Results for crystals that contain nitrogen, minimum direct gaps

Below are 7 crystals that contain nitrogen with their minimum direct gaps. The values were calculated with PBE, using GPAW 26.7.0. Before these calculations, the structures were relaxed with PBEsol, a different method. For completeness: the mean atomic mass is derived from the formula alone.

```
crystal            mean atomic mass (u)  minimum direct gap (eV)
AlGa2In3N6 (Amm2)                 49.58                     1.21
Sr2NbGaN4 (P4mm)                  49.24                     0.60
AlGaIn4N6 (Cm)                    53.34                     0.42
Ga3B3AsN5 (Cm)                    32.21                     0.66
SrC2S2N2 (C2/c)                   29.11                     3.82
ScInN2 (I4_1/amd)                 46.95                     1.81
YAl3N4 (Pmmm)                     28.23                     1.66
```

The minimum direct gap and the mean atomic mass mostly run opposite: where the minimum direct gap is larger, the mean atomic mass tends to be lower. AlGa2In3N6 and Sr2NbGaN4 go against this. The minimum direct gap of AlGa2In3N6 is larger (1.21 eV against 0.60 eV), but its mean atomic mass is higher (49.58 u against 49.24 u). SrC2S2N2 has the largest minimum direct gap in the table (3.82 eV). The smallest minimum direct gap belongs to AlGaIn4N6 (0.42 eV).